Take 7 crystals of space group C2/m that contain oxygen. Their lattice parameter c and lattice thermal conductivity at 300 K, as listed below, were obtained from PET-OMAD-S calculations in UPET. Keep in mind that the mean atomic mass is not computed. It is fixed by the formula.

```
crystal    c (Å)  lattice thermal conductivity at 300 K (W/(m K))  mean atomic mass (u)
Ca2Nb2O7  5.4655                                                4                 34.36
LiCuO2    5.5425                                               13                 25.62
NaCuO2    6.0975                                               14                 29.63
Ga2O3     5.8218                                               15                 37.49
Si3SnO8   4.3562                                               18                 27.58
TiSi3O8   4.2981                                               21                 21.68
Si3GeO8   4.2565                                               41                 23.74
```

In the table, Si3GeO8 has the highest lattice thermal conductivity at 300 K. That value is 41 W/(m K). At the other end sits Ca2Nb2O7, with 4 W/(m K). The lattice parameter c and the lattice thermal conductivity at 300 K tend to go opposite ways. A larger lattice parameter c usually comes with a lower lattice thermal conductivity at 300 K. There can be exceptions.

Compare NaCuO2 with Ca2Nb2O7. The lattice parameter c is 6.0975 Å for NaCuO2 and 5.4655 Å for Ca2Nb2O7. The lattice thermal conductivity at 300 K is 14 W/(m K) for NaCuO2 and 4 W/(m K) for Ca2Nb2O7. So here the trend breaks, since the lattice thermal conductivity at 300 K of NaCuO2 is higher. Take the 3 crystals that contain silicon as one group. Their lattice thermal conductivity at 300 K averages 27 W/(m K). Everything else averages 12 W/(m K).